Work function and density of states near the Fermi level for a set of films with (10-10) faces

Using VASP and r2SCAN, we calculated the work function and density of states near the Fermi level of 14 films with (10-10) faces, and the table that follows lists them for each crystal. All calculations start from structures that were relaxed with PBEsol in a previous step.

```json
[
  {"crystal": "Al2Ru(10-10)", "crystal structure": "CdI2 type", "film": "19.8 Å", "work function (eV)": 4.32, "DOS within 0.2 eV of the Fermi level (states/eV per atom)": 0.5},
  {"crystal": "VP(10-10)", "crystal structure": "NiAs type", "film": "5.3 Å", "work function (eV)": 4.96, "DOS within 0.2 eV of the Fermi level (states/eV per atom)": 0.9},
  {"crystal": "ZrRuP(10-10)", "crystal structure": "P-62m", "film": "11.1 Å", "work function (eV)": 3.50, "DOS within 0.2 eV of the Fermi level (states/eV per atom)": 0.6},
  {"crystal": "ZrHf2CN2(10-10)", "crystal structure": "P-3m1", "film": "5.6 Å", "work function (eV)": 3.88, "DOS within 0.2 eV of the Fermi level (states/eV per atom)": 0.4},
  {"crystal": "Ge3Sn3H2(10-10)", "crystal structure": "–", "film": "11 Å, H-capped, H at the surface", "work function (eV)": 4.31, "DOS within 0.2 eV of the Fermi level (states/eV per atom)": 0.1},
  {"crystal": "Ti2CN(10-10)", "crystal structure": "R-3m", "film": "4.3 Å", "work function (eV)": 4.01, "DOS within 0.2 eV of the Fermi level (states/eV per atom)": 0.5},
  {"crystal": "Cu(10-10)", "crystal structure": "hcp", "film": "10.9 Å", "work function (eV)": 4.70, "DOS within 0.2 eV of the Fermi level (states/eV per atom)": 0.3},
  {"crystal": "CrTe(10-10)", "crystal structure": "NiAs type", "film": "10.5 Å", "work function (eV)": 4.60, "DOS within 0.2 eV of the Fermi level (states/eV per atom)": 0.3},
  {"crystal": "In(10-10)", "crystal structure": "P6_3/mmc", "film": "5.7 Å", "work function (eV)": 4.14, "DOS within 0.2 eV of the Fermi level (states/eV per atom)": 0.5},
  {"crystal": "TiNbN2(10-10)", "crystal structure": "P-3m1", "film": "10.1 Å", "work function (eV)": 4.00, "DOS within 0.2 eV of the Fermi level (states/eV per atom)": 0.5},
  {"crystal": "Hf(10-10)", "crystal structure": "hcp", "film": "13.7 Å", "work function (eV)": 3.92, "DOS within 0.2 eV of the Fermi level (states/eV per atom)": 1.1},
  {"crystal": "MgPdO2(10-10)", "crystal structure": "R-3m", "film": "4.4 Å", "work function (eV)": 5.00, "DOS within 0.2 eV of the Fermi level (states/eV per atom)": 0.7},
  {"crystal": "NbN(10-10)", "crystal structure": "NiAs type", "film": "7.7 Å", "work function (eV)": 3.64, "DOS within 0.2 eV of the Fermi level (states/eV per atom)": 0.4},
  {"crystal": "Ru(10-10)", "crystal structure": "hcp", "film": "14.0 Å", "work function (eV)": 4.78, "DOS within 0.2 eV of the Fermi level (states/eV per atom)": 1.2}
]
```

Knowing the work function of a crystal here tells you little about its density of states near the Fermi level, since the two show no clear connection. As for the density of states near the Fermi level, the two ends of the range are marked by Ru(10-10) with 1.2 states/eV per atom and by Ge3Sn3H2(10-10) with 0.1 states/eV per atom. Although the work function of ZrHf2CN2(10-10) (3.88 eV) is close to that of Hf(10-10) (3.92 eV), the density of states near the Fermi level is 0.4 states/eV per atom for ZrHf2CN2(10-10) and 1.1 states/eV per atom for Hf(10-10).